Distance to the site's neighbours and substitution energy of point defects in crystals that contain germanium

Below are 11 point defects in crystals that contain germanium. For each one, the table shows the distance to the site's neighbours and substitution energy that come out of our PBE calculations in the unnamed code.

| crystal | crystal structure | defect | mean distance to neighbours (Å) | substitution energy (eV) |
|---|---|---|---|---|
| Ge2BiSb3Te8 | P1 | B-doped, cell of 28 atoms | 3.0672 | 1.7 |
| Co4SiGe3 | R3 | Sb-doped, cell of 32 atoms | 2.7320 | 1.8 |
| Si2Ge5Sn | P3m1 | Tl-doped, cell of 32 atoms | 2.6431 | 0.7 |
| Ge7Sn | Amm2 | Tl-doped, cell of 32 atoms | 2.6429 | 1.0 |
| HfGe2Sn | R3m | Al-doped, cell of 28 atoms | 2.5448 | -0.3 |
| Ni8Si3Ge5 | Pm | Cu-doped, cell of 32 atoms | 2.4904 | 1.0 |
| SiGe3 | R3m | Al-doped, cell of 64 atoms | 2.4659 | 0.2 |
| Co2Ni2Si7Ge | Fmm2 | Cu-doped, cell of 24 atoms | 2.4494 | 1.0 |
| Si2GeC | P3m1 | P-doped, cell of 48 atoms | 2.3436 | -0.6 |
| Y2Ge2O7 | Fd-3m | Al-doped, cell of 44 atoms | 1.9408 | -1.4 |
| ZrSi2Ge2SnN8 | Pm | Al-doped, cell of 42 atoms | 1.8973 | -1.3 |

The distance to the site's neighbours runs from 1.8973 Å for Al-doped ZrSi2Ge2SnN8 up to 3.0672 Å for B-doped Ge2BiSb3Te8. If we compare any two crystals, the one with the higher substitution energy most often has the larger distance to the site's neighbours as well. Compare Cu-doped Co2Ni2Si7Ge with Al-doped HfGe2Sn. With 1.0 eV against -0.3 eV, Cu-doped Co2Ni2Si7Ge has the higher substitution energy, yet its distance to the site's neighbours of 2.4494 Å comes out smaller than the 2.5448 Å we find for Al-doped HfGe2Sn. We treat all defects as neutral, and we take their energies for atoms exchanged with the pure elements.